# Crystals of space group Pm that contain oxygen compared by formation energy and maximum atomic spin moment

This table covers 10 crystals of space group Pm that contain oxygen and gives formation energy and maximum atomic spin moment for each. The values come from PBEsol calculations run in Quantum ESPRESSO.

| crystal | formation energy (eV/atom) | max. spin moment of an atom (μB) |
|---|---|---|
| Mn4S5O3 | -0.903 | 2.53 |
| HfTiV2O8 | -2.811 | 0.73 |
| Mg2Cd3Co3O8 | -1.222 | 2.40 |
| Ta2NbVO8 | -2.652 | 1.45 |
| Mg3CdCu4O8 | -1.287 | 0.31 |
| Ti2VWO8 | -2.671 | 1.19 |
| NbVIr2O8 | -1.720 | 0.92 |
| HfTi2VO8 | -2.982 | 0.64 |
| Hf2TiWO8 | -2.984 | 0.27 |
| ZrTiNb2O8 | -2.909 | 0.38 |

The formation energy of Mn4S5O3 is the highest here, at -0.903 eV/atom. That of Hf2TiWO8 is the lowest, at -2.984 eV/atom. Crystals with a larger maximum atomic spin moment tend to have a higher formation energy. Compare HfTiV2O8 with Mg3CdCu4O8. The maximum atomic spin moment is 0.73 μB for HfTiV2O8 and 0.31 μB for Mg3CdCu4O8. The formation energy is -2.811 eV/atom and -1.287 eV/atom. So HfTiV2O8 has the larger maximum atomic spin moment and yet the lower formation energy. Split the table. The 5 crystals that contain titanium average -2.871 eV/atom in formation energy, the remaining ones -1.557 eV/atom.